## Computed elastic constant C11, elastic constant C33 and density for a set of crystals that contain lead

Using MACE, we computed the elastic constant C11, elastic constant C33 and density of 16 crystals that contain lead at the MACE-MPA-0 level. The results are listed in the table.

```
crystal,structure,C11 (GPa),C33 (GPa),density (g/cm³)
Au2PbO4,I4_1/a,97,171.37,10.81
Co6PbSb,P4/mmm,205,205.50,10.68
ZnAu2Sn2Pb,R3m,70,51.43,9.94
BaSn2PbO6,P4/mmm,242,248.30,7.86
SrPbO2,P-3m1,111,174.67,7.60
Ba3Ta2PbO9,P-3m1,185,161.29,7.56
SnPb4Te3S2,R-3m,70,54.35,7.36
Sn2Pb2Te3Se,P4/mmm,64,97.24,7.01
MgHgPb2As4,I-4,50,57.08,6.40
SrTi2PbO6,I4mm,280,79.29,6.35
Si5PbN8,R-3m,506,395.99,5.66
ZnPbSeS,P3m1,62,33.92,5.61
Zn5PbTe5Se,P3m1,64,69.41,5.54
MgSc2PbO6,P-6m2,169,198.03,5.38
Zn5PbSe3S3,P3m1,76,103.24,4.96
Si5PbC6,P3m1,391,432.51,4.92
```

The elastic constant C33 and the elastic constant C11 are positively correlated: where the elastic constant C33 is higher, the elastic constant C11 is usually higher too. This trend is not without exceptions. SrPbO2 has a higher elastic constant C33 than SrTi2PbO6 (174.67 GPa against 79.29 GPa), yet its elastic constant C11 is lower (111 GPa against 280 GPa). The mean elastic constant C33 is 64.50 GPa among the 4 crystals that contain zinc and 189.63 GPa among the remaining ones. Calculations of this kind do not show whether all of these crystals can be made, and some of them exist only on paper.